The table below covers 14 aluminium-doped crystals. For each one it gives the maximum atomic spin moment, maximum gap near the Fermi level and change in volume per atom as I computed them with PBEsol in the unnamed code.

```
crystal    crystal structure                      defect  max. spin moment of an atom (μB)  max. gap near the Fermi level (eV)  change in volume (%)
GeNi2O4               spinel  Al-doped, cell of 28 atoms                             1.524                                0.51                −0.190
Ta2NiO6             P4_2/mnm  Al-doped, cell of 36 atoms                             1.392                                0.65                −0.858
MnGa2Se4                 I-4  Al-doped, cell of 35 atoms                             4.040                                0.67                −0.554
Y2ZnNiO6                 R-3  Al-doped, cell of 40 atoms                             0.251                                0.84                −1.038
CuCSN                    R3m  Al-doped, cell of 52 atoms                             0.390                                1.03                 0.989
Ca4GeN4               P2_1/c  Al-doped, cell of 36 atoms                             0.146                                1.36                −0.060
MgCdSn2O6                 R3  Al-doped, cell of 40 atoms                             0.094                                1.81                −2.077
CdSiSnO5                C2/c  Al-doped, cell of 32 atoms                             0.118                                2.26                 0.877
CuSnF6                   P-1  Al-doped, cell of 32 atoms                             0.902                                2.34                −6.907
GeSnO4                    Pc  Al-doped, cell of 24 atoms                             0.243                                2.41                 4.940
LiGe2N3               Cmc2_1  Al-doped, cell of 36 atoms                             0.366                                2.75                 0.217
Sr3GeO5                P-43m  Al-doped, cell of 36 atoms                             0.228                                2.82                −0.811
BaGeB2O6                 R-3  Al-doped, cell of 70 atoms                             0.070                                4.01                −0.283
SiO2                  P3_221  Al-doped, cell of 54 atoms                             0.138                                5.50                 1.497
```

The maximum gap near the Fermi level ranges from 0.51 eV for Al-doped GeNi2O4 up to 5.50 eV for Al-doped SiO2. The maximum gap near the Fermi level and the maximum atomic spin moment run against each other fairly well: a larger maximum gap near the Fermi level mostly means a smaller maximum atomic spin moment, with some exceptions. It doesn't hold for every pair. For Al-doped LiGe2N3 I get a maximum gap near the Fermi level of 2.75 eV and a maximum atomic spin moment of 0.366 μB, for Al-doped Ca4GeN4 a maximum gap near the Fermi level of 1.36 eV and a maximum atomic spin moment of 0.146 μB, so Al-doped LiGe2N3 has the larger maximum gap near the Fermi level but its maximum atomic spin moment is larger.